# Crystals of space group I4/mmm: band gaps

For this report, the band gaps of 17 crystals of space group I4/mmm were calculated with HSE06@PBE using GPAW, and the results are collected in the following table. All calculations were done on structures that had previously been relaxed with PBEsol. The mean atomic mass in the table is not a result of the calculations, since it follows directly from the chemical formula.

| crystal | mean atomic mass (u) | band gap (eV) |
|---|---|---|
| CsAuI3 | 142 | 0.75 |
| Ba4Sb2O | 116 | 1.16 |
| Cs2SnI4Cl2 | 107 | 1.17 |
| Cs2GePbI2Br4 | 112 | 1.22 |
| Ba2ZnN2 | 74 | 1.24 |
| Ba3TeO2 | 95 | 2.09 |
| HfSn2O6 | 57 | 2.18 |
| BaC2 | 54 | 2.63 |
| K2Na2I2O | 56 | 2.99 |
| RbAgO | 70 | 3.02 |
| La2TeO2 | 87 | 3.05 |
| Na4Br2O | 38 | 3.60 |
| Li2MgTa2O7 | 43 | 4.03 |
| Ba2MgI2Cl4 | 77 | 4.66 |
| Li4I2O | 43 | 5.38 |
| Cs2NaLaBr2Cl4 | 73 | 6.19 |
| Rb2MgF4 | 39 | 8.72 |

There is a tendency in the table for a larger band gap to go together with a lower mean atomic mass, even if not every crystal fits it. When Ba2MgI2Cl4 and BaC2 are compared, the tendency is reversed: Ba2MgI2Cl4 has the larger band gap, 4.66 eV against 2.63 eV, yet its mean atomic mass is higher, 77 u against 54 u.

Another case that goes against the trend involves La2TeO2 and HfSn2O6, where the band gap of La2TeO2 (3.05 eV) is larger than that of HfSn2O6 (2.18 eV), while the mean atomic mass of La2TeO2, at 87 u, is higher than that of HfSn2O6, at 57 u. Of all the crystals in the table, Rb2MgF4 has the largest band gap at 8.72 eV, while CsAuI3 has the smallest band gap at 0.75 eV.